Crystals of space group Cm: effective hole mass, minimum direct gap, transverse speed of sound and estimated Vickers hardness

The following table gives effective hole mass, minimum direct gap, transverse speed of sound and estimated Vickers hardness for 7 crystals of space group Cm. These are calculated values, obtained with VASP 6.6.1 at the PBEsol level.

```
crystal      hole mass (mₑ)  minimum direct gap (eV)  transverse speed of sound (km/s)  estimated Vickers hardness (GPa)
Al2GaInSb4            0.078                      0.4                               2.3                                 4
Al2InSb2As            0.121                      0.5                               2.4                                 4
AlGaIn2As3P           0.093                      0.5                               2.7                                 5
Al4As3P               0.314                      1.7                               3.4                                 6
Al6As5P               0.252                      1.6                               3.4                                 6
Ga3SbAsP              0.074                      0.3                               2.8                                 6
Al3Ga2AsP4            0.269                      1.8                               3.7                                 7
```

Al3Ga2AsP4 shows the highest transverse speed of sound in the table, at 3.7 km/s, whilst Al2GaInSb4 shows the lowest, at 2.3 km/s. Crystals whose transverse speed of sound is higher mostly show a higher estimated Vickers hardness as well. Averaged over the 3 crystals that contain indium, the transverse speed of sound is 2.5 km/s. For the others the mean is 3.3 km/s. Whether each of these crystals can actually be prepared is not shown by such calculations, and some of them are purely hypothetical.